Computed transverse speed of sound and elastic constant C11 for crystals of four elements

Here we report calculated transverse speed of sound and elastic constant C11 for 8 crystals of four elements. All values come from PET-OMat-S calculations run in UPET.

```
crystal,structure,transverse speed of sound (km/s),C11 (GPa)
Mn5HgTe4Se2,P3m1,1.44,48.85
TiVMnCo,P4mm,3.33,316.67
BaCaMo2O8,I-4,2.28,99.79
TiNb2CN2,P-6m2,4.87,494.80
Al3GaB2N6,P31m,5.93,414.82
CdSnSeO2,P4/mmm,2.58,263.62
Sr2GaBiO6,Fm-3m,3.24,222.62
MnFe2Ni8Pd,P4mm,3.16,214.41
```

Crystals with a higher elastic constant C11 tend to have a higher transverse speed of sound as well, though not necessarily without exceptions. TiNb2CN2 and Al3GaB2N6 run against this pattern. TiNb2CN2 has the higher elastic constant C11 (494.80 GPa vs. 414.82 GPa), and still its transverse speed of sound, 4.87 km/s, is lower than the 5.93 km/s found for Al3GaB2N6. Of all the entries, Al3GaB2N6 reaches the highest transverse speed of sound (5.93 km/s), while Mn5HgTe4Se2 has the lowest transverse speed of sound (1.44 km/s).